**Crystals that contain tantalum: maximum zone-centre phonon frequency without LO shift and mean nearest-neighbour distance**

I used SevenNet 0.13.0 with SevenNet-0 to calculate the maximum zone-centre phonon frequency without LO shift and mean nearest-neighbour distance of 13 crystals that contain tantalum, and the table lists the results. The mean atomic mass in the table is not a result of the calculations but follows from the chemical formula.

| crystal | structure | max. phonon at Γ, no LO shift (cm⁻¹) | mean nearest-neighbour distance (Å) | mean atomic mass (u) |
|---|---|---|---|---|
| TaNbAl6 | C2/m | 327.96 | 2.724 | 54.47 |
| TaBi2SbO8 | Cm | 852.58 | 2.036 | 70.72 |
| Ba2ScTaO6 | Amm2 | 712.32 | 2.169 | 59.66 |
| TaPbSe2 | P-6m2 | 238.30 | 2.729 | 136.52 |
| Cs2ScTa2O8 | P4/mmm | 841.60 | 2.289 | 61.59 |
| TaWMo2 | Cmm2 | 177.10 | 2.696 | 139.17 |
| Ta2VC3 | Immm | 546.84 | 2.179 | 74.81 |
| TiTaAl2 | Pmmm | 299.18 | 2.787 | 70.70 |
| TaPb2BiO6 | Fm-3m | 773.61 | 2.234 | 90.03 |
| Ta2CuIr | I4/mmm | 197.91 | 2.780 | 154.42 |
| ZrTaC | R3m | 563.69 | 2.229 | 94.73 |
| TaNbV2O10 | P4 | 943.39 | 1.764 | 38.27 |
| TaFeSn2O6 | P4/mmm | 653.10 | 2.120 | 57.02 |

As a tendency, the mean nearest-neighbour distance and the maximum zone-centre phonon frequency without LO shift run in opposite directions: the crystals whose mean nearest-neighbour distance is larger mostly have a maximum zone-centre phonon frequency without LO shift that is lower. Compared with Ta2VC3, Cs2ScTa2O8 has a larger mean nearest-neighbour distance, 2.289 Å against 2.179 Å. Its maximum zone-centre phonon frequency without LO shift, however, is higher: 841.60 cm⁻¹ for Cs2ScTa2O8 and 546.84 cm⁻¹ for Ta2VC3. Taking the 6 crystals that contain oxygen as a group, I obtain a mean maximum zone-centre phonon frequency without LO shift of 796.10 cm⁻¹, against 335.85 cm⁻¹ for all other entries. Among these crystals, the maximum zone-centre phonon frequency without LO shift reaches its maximum of 943.39 cm⁻¹ for TaNbV2O10 and its minimum of 177.10 cm⁻¹ for TaWMo2.